For 8 crystals that contain zirconium, the net spin moments per atom were calculated with optB88-vdW using SIESTA. The results are collected in the following table. The geometries were taken from an earlier relaxation carried out with PBEsol. The mean atomic mass requires no calculation of the crystal, as it is fixed by the chemical formula.

```
crystal            mean atomic mass (u)  net moment per atom (μB)
Ca3ZrOsO7 (I4mm)                   42.8                      0.00
Ba3ZrOsO7 (I4mm)                   67.1                      0.01
Sr3ZrOsO7 (I4mm)                   54.7                      0.01
ZrTi2NbO8 (P-4m2)                  34.0                      0.07
Zr2HfVO8 (I-42m)                   45.0                      0.08
Zr2HfVO8 (P-4m2)                   45.0                      0.08
Zr7VN8 (P-3m1)                     50.1                      0.12
Zr3V3C4 (P3m1)                     47.5                      0.19
```

The largest net spin moment per atom in the table belongs to Zr3V3C4 (0.19 μB), the smallest to Ca3ZrOsO7 (0.00 μB). The mean atomic mass and the net spin moment per atom do not appear to be related in any systematic way here. Dividing the table into the 3 crystals that contain osmium and the remainder gives mean net spin moments per atom of 0.01 μB and 0.11 μB, respectively.